Table of density, elastic constant C13 and elastic constant C44 for crystals of space group R-3m

The table lists density, elastic constant C13 and elastic constant C44 for 10 crystals of space group R-3m, calculated at the PBEsol level with the unnamed code.

\begin{tabular}{lrrr}
\hline
crystal & density (g/cm³) & C13 (GPa) & C44 (GPa) \\
\hline
K4PBr & 1.9 & 6 & 5.9 \\
K4PbP2 & 2.7 & 8 & 7.0 \\
MgAl & 2.2 & 38 & 24.6 \\
Pb6As3P & 7.7 & 38 & 10.9 \\
Sn2TeSe & 6.4 & 39 & 50.5 \\
InCu3O2 & 6.1 & 51 & 4.5 \\
LiCoO2 & 5.1 & 73 & 60.0 \\
NiAg & 10.2 & 102 & 51.2 \\
TiTaGe2 & 9.1 & 126 & 105.4 \\
Ti3Co4Ag & 8.0 & 141 & 41.2 \\
\hline
\end{tabular}

Among these crystals, the highest density belongs to NiAg and the lowest density to K4PBr. The density tends to follow the elastic constant C13: a higher elastic constant C13 usually comes with a higher density. LiCoO2 and Pb6As3P go against this tendency: LiCoO2 has the higher elastic constant C13 (73 GPa against 38 GPa), yet its density is lower (5.1 g/cm³ against 7.7 g/cm³). The comparison of Ti3Co4Ag with NiAg gives one more exception. Although Ti3Co4Ag has the higher elastic constant C13 of the two, 141 GPa against 102 GPa, its density of 8.0 g/cm³ is lower than the 10.2 g/cm³ found for NiAg. Averaged over the 3 crystals that contain phosphorus, the density is 4.1 g/cm³, compared with 6.7 g/cm³ for the rest.